Crystals of space group P-6m2 that contain iodine and their calculated volume per atom and formation energy

The following table gives the calculated volume per atom and formation energy for each of 8 crystals of space group P-6m2 that contain iodine. All values were obtained with PBE+D3(BJ) in VASP. Calculations of this kind leave open whether every one of these crystals can be made, and some of them exist only on paper.

```
crystal	volume per atom (Å³)	formation energy (eV/atom)
TaBi2SbI2	28.5	0.122
VBi2SbI2	28.4	0.103
NbBi2SbI2	28.4	0.050
TaSbI	25.3	-0.028
VSbP2I2	24.9	-0.160
SbAs2PI2	24.5	0.142
Cu2PI	21.8	0.259
NbMoI2N2	16.9	0.088
```

- Among these crystals, Cu2PI has the highest formation energy and VSbP2I2 the lowest.
- No clear tendency links the volume per atom with the formation energy in this set of crystals.
- The crystals VSbP2I2 and SbAs2PI2 have nearly the same volume per atom (24.9 Å³ and 24.5 Å³) but clearly different formation energies (−0.160 eV/atom and 0.142 eV/atom).